# Computed band gaps of crystals of three elements

For this part of the report, 13 crystals of three elements were calculated with mBJ in VASP, and their band gaps are given in the table. For the geometry, structures that had previously been relaxed with r2SCAN were used. The column with the mean atomic mass was added from the formulas and was not an output of the calculations.

```
crystal           mean atomic mass (u)  band gap (eV)
BeSiN2 (Pca2_1)                     16           6.25
Li2TiO3 (C2/c)                      18           3.62
Sc3AlN4 (Cmmm)                      27           1.26
Na5Cl4F (I4/mmm)                    28           8.54
Sc2Sn2O7 (Fd-3m)                    40           4.42
InAlN2 (Pna2_1)                     42           2.65
LaAlO3 (P3m1)                       43           3.86
ScIn3O6 (Cm)                        49           3.73
RbCuO (I4/mmm)                      55           2.01
Tl2CO3 (C2/m)                       78           3.55
Ba3SnO (Pm-3m)                     109           0.00
Sn2PbTe3 (P-3m1)                   138           0.56
Pb4Te3S (C2/m)                     155           1.19
```

Crystals with a larger band gap tended to have a lower mean atomic mass. An exception to this was ScIn3O6: its band gap (3.73 eV) was larger than that of Sc3AlN4 (1.26 eV), but its mean atomic mass (49 u) was higher than that of Sc3AlN4 (27 u). Another exception was Sc2Sn2O7 compared with Li2TiO3. With 4.42 eV, Sc2Sn2O7 had the larger band gap (against 3.62 eV for Li2TiO3), yet we obtained a higher mean atomic mass for Sc2Sn2O7, 40 u against 18 u.